# Calculated band gaps for crystals that contain lithium

I calculated the band gaps for 11 crystals that contain lithium with HSE06@PBE, using GPAW 26.7.0, and put the results in the table below. Structural relaxation was done separately, with PBEsol, before any of these values were calculated. The mean atomic mass is taken from the formula, not from any of the calculations.

| crystal | band gap (eV) | mean atomic mass (u) |
|---|---|---|
| LiIn2AgTe4 (I-4) | 1.59 | 107 |
| Li2PbO2 (P2_12_12_1) | 2.89 | 51 |
| LiNbS2 (P6_3/mmc) | 1.08 | 41 |
| LiAuF6 (R-3) | 4.34 | 40 |
| Cs2LiGaH4F2 (C2/m) | 3.55 | 38 |
| LiZnPS4 (I-4) | 3.80 | 33 |
| Li2CdGeO4 (C2/m) | 3.59 | 33 |
| Cs2NaLiH4O4 (Cm) | 4.47 | 30 |
| Li16Nb2P8O (R-3) | 2.50 | 21 |
| CaLi2SiO4 (P3_121) | 6.66 | 18 |
| LiHS (Pmc2_1) | 4.55 | 13 |

Of all the crystals listed, CaLi2SiO4 has the largest band gap and LiNbS2 the smallest band gap: 6.66 eV and 1.08 eV, respectively. Crystals with a larger band gap mostly have a lower mean atomic mass, though not in every case. One exception is LiAuF6 compared with Li16Nb2P8O: the band gap of LiAuF6 is larger (4.34 eV against 2.50 eV), but its mean atomic mass is higher, at 40 u against 21 u.